The table lists the minimum direct gap and electron affinity of 8 films that contain hafnium, calculated with HSE06@PBE in GPAW. Structural relaxation had been performed beforehand with PBEsol.

\begin{tabular}{lrrrr}
\hline
crystal & crystal structure & film & minimum direct gap (eV) & electron affinity (eV) \\
\hline
Li2HfF6(10-10) & P-31m & 8.6 Å & 9.7 & 0.91 \\
Cs2HfCl6(110) & Fm-3m & 10.9 Å & 5.7 & 2.45 \\
ZrHfO4(100) & Pmmn & 8.9 Å & 5.0 & 1.39 \\
HfNF(110) & half-Heusler & 12.7 Å & 4.6 & 1.45 \\
HfSnO4(100) & Cmmm & 10.2 Å & 2.9 & 5.69 \\
Hf3Sn2O10(100) & – & 9 Å, Sn at the surface & 2.2 & 4.81 \\
HfSnS4(100) & P2\_1 & 18.6 Å & 1.4 & 5.64 \\
HfGeTe4(110) & Cmc2\_1 & 11.5 Å & 1.1 & 3.90 \\
\hline
\end{tabular}

The minimum direct gap ranged from 1.1 eV for HfGeTe4(110) to 9.7 eV for Li2HfF6(10-10). Across the table, the minimum direct gap mostly decreased where the electron affinity increased.

One deviation concerned HfSnO4(100) and HfGeTe4(110). Although HfSnO4(100) had the larger electron affinity, with 5.69 eV against 3.90 eV, its minimum direct gap (2.9 eV) was larger than that of HfGeTe4(110) (1.1 eV). For the 3 crystals that contain tin, the mean minimum direct gap came to 2.2 eV. For the remaining crystals it came to 5.2 eV.